**Crystals that contain sulfur: minimum direct gaps**

Here we compare minimum direct gaps for 16 crystals that contain sulfur. The values come from calculations with G0W0@PBE, run in VASP. All structures come from an earlier relaxation with rev-vdW-DF2. One column is different. The mean atomic mass comes from the formula, not from the calculations.

\begin{tabular}{lrrr}
\hline
crystal & structure & minimum direct gap (eV) & mean atomic mass (u) \\
\hline
WMoTe3S & P3m1 & 1.03 & 115.77 \\
WTeS & Pm & 1.18 & 114.50 \\
WTeS & R3m & 1.85 & 114.50 \\
Mo2Te3S & P3m1 & 0.95 & 101.13 \\
WMo3Te5S3 & Pm & 1.32 & 100.49 \\
InBiS2 & P3m1 & 2.39 & 96.98 \\
W2SeS3 & P3m1 & 1.87 & 90.47 \\
WMoSe2S2 & P3m1 & 1.97 & 83.64 \\
PtSn2Se2S4 & P-3m1 & 1.71 & 79.85 \\
Ga4TeSe2S & Cm & 1.27 & 74.56 \\
Ge4Se3S & Pmm2 & 0.91 & 69.94 \\
GaGe2BiS5 & P3m1 & 0.77 & 64.92 \\
Ge2SeS & Pmc2\_1 & 1.44 & 64.07 \\
Ge2SeS & Pmn2\_1 & 1.42 & 64.07 \\
GeSnS2 & Pmn2\_1 & 1.49 & 63.86 \\
GaS & P6\_3/mmc & 2.67 & 50.89 \\
\hline
\end{tabular}

Minimum direct gap spans from 0.77 eV for GaGe2BiS5 to 2.67 eV for GaS. So GaS has the largest minimum direct gap and GaGe2BiS5 the smallest minimum direct gap. No clear link between mean atomic mass and minimum direct gap appears here. WMoTe3S and WTeS (R3m) have nearly the same mean atomic mass, 115.77 u and 114.50 u. Their minimum direct gap differs clearly: 1.03 eV against 1.85 eV.